Take 14 crystals of two elements. Their mean nearest-neighbour distance and density, as listed below, were obtained from PET-MAD-S 1.6 calculations in UPET. Keep in mind that the mean atomic mass is not computed. It is fixed by the formula.

\begin{tabular}{lrrrr}
\hline
crystal & structure & mean nearest-neighbour distance (Å) & mean atomic mass (u) & density (g/cm³) \\
\hline
Cs3Sb & P6\_3/mmc & 3.86 & 130 & 3.9 \\
TlBi & CsCl type & 3.42 & 207 & 11.1 \\
InTl & P4/mmm & 3.26 & 160 & 9.3 \\
AgI & Cmcm & 2.96 & 117 & 6.8 \\
BaZn2 & Imma & 2.85 & 89 & 5.3 \\
TiTa3 & Cmmm & 2.84 & 148 & 13.7 \\
Ti3Ag & Imm2 & 2.78 & 63 & 6.1 \\
MgCl2 & rutile & 2.49 & 32 & 2.4 \\
AlNi & Pnma & 2.44 & 43 & 6.0 \\
Si4Ge & I-4m2 & 2.37 & 37 & 3.0 \\
In2O3 & P-3m1 & 2.15 & 56 & 7.4 \\
GeC & P6\_3mc & 1.98 & 42 & 5.9 \\
BeF2 & P6\_222 & 1.54 & 16 & 2.1 \\
CO2 & C2 & 1.38 & 15 & 2.7 \\
\hline
\end{tabular}

TiTa3 has the highest density here, 13.7 g/cm³. BeF2 has the lowest, 2.1 g/cm³. Put the density next to the mean atomic mass. Where the density is higher, the mean atomic mass is mostly higher as well.

Not every pair follows this. For In2O3, the density is 7.4 g/cm³, above the 3.9 g/cm³ of Cs3Sb. But the mean atomic mass of In2O3 is 56 u, which is lower than the 130 u of Cs3Sb. Here Cs3Sb loses to In2O3 in density. Its atoms are heavier, so that cannot be it. Its atoms take more room, at 55.957 Å³ each against 12.379 Å³. Since density is mean atomic mass over volume per atom, that settles it.